The table lists the volume per atom, formation energy and density of 8 crystals that contain gold, all calculated with PBEsol in VASP.

```
crystal      structure  volume per atom (Å³)  formation energy (eV/atom)  density (g/cm³)
InAg9AuBi           Pm                18.005                      −0.007            11.46
Ga4CdAu         Pmn2_1                19.166                      −0.032             8.49
In3CuAu2Sn6       P3m1                24.522                      −0.043             8.54
Cu3AuSn4         P-6m2                19.315                      −0.113             9.27
In2Au2SnSb        Pmm2                24.311                      −0.150             9.84
Zr4Ti4Ag3Au       I4mm                18.465                      −0.157             8.07
Al4CuAu           I422                15.872                      −0.213             6.42
MgAu2GeS4        I-42m                21.561                      −0.393             5.96
```

The density and the formation energy mostly go up together in this table. The tendency fails for In2Au2SnSb against Ga4CdAu: the density of In2Au2SnSb is higher (9.84 g/cm³ versus 8.49 g/cm³), and still its formation energy is lower (−0.150 eV/atom versus −0.032 eV/atom). InAg9AuBi has the highest formation energy in the table, −0.007 eV/atom, and MgAu2GeS4 has the lowest formation energy, −0.393 eV/atom.